## Calculated volume per atom, formation energy and density for crystals of space group P2_1/m

The table holds calculated volume per atom, formation energy and density. It covers 8 crystals of space group P2_1/m. The calculations used PBEsol in Quantum ESPRESSO. The mean atomic mass is not a calculated result. It follows from the formula.

\begin{tabular}{lrrrr}
\hline
crystal & volume per atom (Å³) & formation energy (eV/atom) & density (g/cm³) & mean atomic mass (u) \\
\hline
HfTiGe2 & 16.8 & -0.688 & 9.182 & 92.90 \\
HfSn2N4 & 16.4 & -0.408 & 6.824 & 67.42 \\
BaPbS2O6 & 15.4 & -1.813 & 5.452 & 50.46 \\
Pd3Ir & 14.4 & 0.089 & 14.739 & 127.87 \\
BaZrAl2O6 & 13.8 & -2.922 & 4.547 & 37.85 \\
Si2SnN4 & 12.3 & -0.698 & 4.437 & 32.99 \\
ZrNbO4 & 10.7 & -2.959 & 6.407 & 41.35 \\
MnCoB2 & 7.8 & -0.451 & 7.203 & 33.87 \\
\hline
\end{tabular}

The volume per atom is largest for HfTiGe2, 16.8 Å³, and smallest for MnCoB2, 7.8 Å³. In most cases a higher mean atomic mass goes with a larger volume per atom. This is a tendency, not a law. An exception: Pd3Ir has a higher mean atomic mass than HfSn2N4 (127.87 u against 67.42 u). Its volume per atom is smaller all the same (14.4 Å³ against 16.4 Å³).